**Screening of films with (11-20) faces that contain sulfur by electron affinity and band gap**

We ran PBEsol calculations in GPAW 26.7.0 for 8 films with (11-20) faces that contain sulfur. The table gives the resulting electron affinity and band gap for each of them. Structural relaxation was done in a separate step with r2SCAN, ahead of these calculations.

```
crystal         crystal structure    film  electron affinity (eV)  band gap (eV)
Mg4Se3S(11-20)              P-6m2  11.1 Å                   3.374           2.19
Hg2SeS(11-20)                P3m1   6.4 Å                   4.555           1.10
Hg2TeS(11-20)                 R3m   6.6 Å                   4.414           0.81
KBiS2(11-20)                 R-3m  10.4 Å                   3.210           1.14
Zn2BeS3(11-20)               P3m1   3.7 Å                   2.786           3.62
ZnHgSeS(11-20)                R3m   6.0 Å                   4.310           1.41
Ca3SeS2(11-20)              P-6m2   6.0 Å                   2.576           1.78
HgGeS(11-20)                 P3m1   8.9 Å                   4.416           0.61
```

Sorting the table by band gap shows that the electron affinity mostly goes the other way, so a larger band gap tends to go with a smaller electron affinity. Not every crystal fits, though. Mg4Se3S(11-20) has a band gap of 2.19 eV against 1.14 eV for KBiS2(11-20), but its electron affinity, at 3.374 eV, is larger than the 3.210 eV of KBiS2(11-20).